For 6 crystals that contain tin, the minimum direct gaps given here come from Hartree-Fock calculations run in VASP. Structures used here come from an earlier relaxation with r2SCAN. The mean atomic mass is not a calculated result but follows from the formula.

| crystal | minimum direct gap (eV) | mean atomic mass (u) |
|---|---|---|
| Hf3SnO8 (P2) | 14.5 | 65 |
| Hf3SnS8 (P2) | 7.1 | 76 |
| Sn3TeSe2 (P2/m) | 3.3 | 107 |
| SnO2 (rutile) | 12.1 | 50 |
| Sn3Te2Se (P-3m1) | 3.9 | 115 |
| ZnSnO3 (R3c) | 12.2 | 46 |

The minimum direct gap of Hf3SnO8, 14.5 eV, is the largest minimum direct gap listed, while that of Sn3TeSe2, 3.3 eV, is the smallest minimum direct gap. The mean atomic mass tends to run against the minimum direct gap: a larger minimum direct gap usually comes with a lower mean atomic mass. Compare Hf3SnO8 with SnO2: the minimum direct gap is 14.5 eV against 12.1 eV, while the mean atomic mass is 65 u against 50 u, so the mean atomic mass of Hf3SnO8 is higher despite its larger minimum direct gap. The mean minimum direct gap is 12.9 eV for the 3 crystals that contain oxygen and 4.8 eV for all others.